# Films with (11-20) faces that contain sulfur: minimum direct gap and electron affinity

The minimum direct gap and electron affinity tabulated here were calculated for 20 films with (11-20) faces that contain sulfur. The calculations used PBE and were run in VASP. Prior to these calculations, all structures had been relaxed using PBEsol.

```
crystal            crystal structure                   film  minimum direct gap (eV)  electron affinity (eV)
Ge2SnS3(11-20)                  P3m1                  5.8 Å                     0.73                    3.93
NaBiS2(11-20)                   R-3m                  4.0 Å                     2.56                    2.50
Pb5TeSeS3(11-20)                 R3m                  8.6 Å                     1.21                    3.46
Hg2TeS(11-20)                    R3m                  6.6 Å                     0.79                    4.39
Sn5Se4S(11-20)                  R-3m                  4.2 Å                     1.20                    3.57
ZnS(11-20)                  wurtzite                  7.6 Å                     2.80                    3.38
Cd3TeSeS(11-20)                 P3m1                  4.3 Å                     2.02                    3.60
LiGaS2(11-20)                   P3m1                 15.2 Å                     1.44                    4.35
GaCuSeS(11-20)                  P3m1                  7.7 Å                     0.73                    4.38
CdHgTeS(11-20)                     –  9 Å, S at the surface                     0.59                    4.80
GeSnTeS(11-20)                   R3m                  4.2 Å                     1.33                    3.76
TlBiS2(11-20)                   R-3m                  4.1 Å                     2.07                    3.04
KBiS2(11-20)                    R-3m                 12.3 Å                     1.87                    2.59
In2CS(11-20)                    P3m1                  7.6 Å                     0.57                    4.39
Mg2Zn2CdS5(11-20)                R3m                  5.9 Å                     2.63                    3.41
GeSnSeS(11-20)                   R3m                  8.0 Å                     0.86                    3.88
CdS(11-20)                 NiAs type                 11.5 Å                     1.30                    4.89
Al2CS(11-20)                    P3m1                  6.9 Å                     1.63                    3.32
CdPbSeS(11-20)                   R3m                  8.2 Å                     1.68                    3.55
AgBiS2(11-20)                   R-3m                  8.0 Å                     0.88                    3.83
```

At 4.89 eV, the electron affinity of CdS(11-20) exceeds that of every other entry, and at 2.50 eV, the electron affinity of NaBiS2(11-20) is below all the rest. Crystals with a larger electron affinity tend, on the whole, to have a smaller minimum direct gap. CdS(11-20) and Ge2SnS3(11-20) illustrate an exception: the electron affinity of CdS(11-20) (4.89 eV) is larger than that of Ge2SnS3(11-20) (3.93 eV), but the minimum direct gap of CdS(11-20) (1.30 eV) is larger than that of Ge2SnS3(11-20) (0.73 eV). Another exception is found in LiGaS2(11-20) and Sn5Se4S(11-20). Although LiGaS2(11-20) has the larger electron affinity, at 4.35 eV compared with 3.57 eV, its minimum direct gap is larger, being 1.44 eV against 1.20 eV for Sn5Se4S(11-20). ZnS(11-20) and Al2CS(11-20) have almost the same electron affinity (3.38 eV and 3.32 eV) but a clearly different minimum direct gap (2.80 eV and 1.63 eV). Splitting the table, the 4 entries that contain bismuth average 2.99 eV in electron affinity, compared with 3.94 eV for the others.